**Computed values for crystals that contain caesium: volume per atom, longitudinal speed of sound, elastic constant C11 and minimum direct gap**

This table lists the volume per atom, longitudinal speed of sound, elastic constant C11 and minimum direct gap of 8 crystals that contain caesium. All values were calculated with PBEsol in Quantum ESPRESSO.

```
crystal                     volume per atom (Å³)  longitudinal speed of sound (km/s)  C11 (GPa)  minimum direct gap (eV)
CsCaH3 (cubic perovskite)                  18.68                                4.11      54.47                    2.882
Cs2InAgF6 (Fm-3m)                          18.26                                3.45      67.10                    1.915
CsCaBr3 (cubic perovskite)                 35.82                                3.17      50.31                    4.652
CsRbTiF6 (P3m1)                            17.26                                3.03      46.08                    5.042
CsSr2AsI2 (P-6m2)                          39.36                                2.99      37.32                    0.617
Cs2ClF (R-3m)                              32.66                                2.69      26.79                    5.071
CsSnI3 (cubic perovskite)                  46.78                                2.56      44.93                    0.155
CsBr (CsCl type)                           37.96                                2.48      31.27                    4.437
```

In this set, Cs2InAgF6 has the highest elastic constant C11: 67.10 GPa. Cs2ClF lies at the other end, with 26.79 GPa. A rough rule holds in this set. A higher longitudinal speed of sound tends to come with a higher elastic constant C11. Treat it as a tendency only. Here is a case that breaks the rule. CsCaH3 has a longitudinal speed of sound of 4.11 km/s, Cs2InAgF6 one of 3.45 km/s. So the longitudinal speed of sound is higher for CsCaH3. Its elastic constant C11 is 54.47 GPa, though, and that is lower than 67.10 GPa for Cs2InAgF6. These results say nothing about whether each crystal can be made. A few of them are known only on paper.